Results for crystals of three elements: refractive index and effective electron mass

The table below lists the refractive index and effective electron mass of 14 crystals of three elements. All values were calculated with r2SCAN in the unnamed code.

<table>
<tr><th>crystal</th><th>structure</th><th>long-wavelength refractive index</th><th>electron mass (mₑ)</th></tr>
<tr><td>YGaN2</td><td>R-3m</td><td>2.84</td><td>0.428</td></tr>
<tr><td>Si4SnC5</td><td>I-4m2</td><td>2.65</td><td>0.295</td></tr>
<tr><td>AgBiO2</td><td>R-3m</td><td>2.45</td><td>0.445</td></tr>
<tr><td>SnPbO3</td><td>cubic perovskite</td><td>2.37</td><td>0.267</td></tr>
<tr><td>TeSeO6</td><td>R-3</td><td>2.32</td><td>0.498</td></tr>
<tr><td>LiGaS2</td><td>I-42d</td><td>2.14</td><td>0.373</td></tr>
<tr><td>ScGaO3</td><td>Cm</td><td>2.03</td><td>0.474</td></tr>
<tr><td>LiYS2</td><td>I-42d</td><td>2.01</td><td>0.818</td></tr>
<tr><td>BaMgC4</td><td>Cmmm</td><td>1.83</td><td>0.542</td></tr>
<tr><td>ZnCO3</td><td>R-3c</td><td>1.80</td><td>0.685</td></tr>
<tr><td>Na3NbO8</td><td>I-42m</td><td>1.66</td><td>2.469</td></tr>
<tr><td>SnSiO4</td><td>I-4</td><td>1.57</td><td>0.587</td></tr>
<tr><td>Cs2PtF6</td><td>Fm-3m</td><td>1.50</td><td>2.656</td></tr>
<tr><td>MgZnF4</td><td>I4_1md</td><td>1.47</td><td>0.507</td></tr>
</table>

At 2.656 mₑ, the effective electron mass of Cs2PtF6 is the largest in the table. At the other end stands SnPbO3, with 0.267 mₑ. On the whole, the crystals with the larger effective electron mass are those with the lower refractive index. The tendency does not hold for LiYS2 and MgZnF4. Although the effective electron mass is larger for LiYS2, at 0.818 mₑ compared with 0.507 mₑ, its refractive index of 2.01 is higher than the 1.47 of MgZnF4. TeSeO6 and MgZnF4 match closely in effective electron mass, at 0.498 mₑ and 0.507 mₑ respectively. Their refractive indices, 2.32 and 1.47, do not.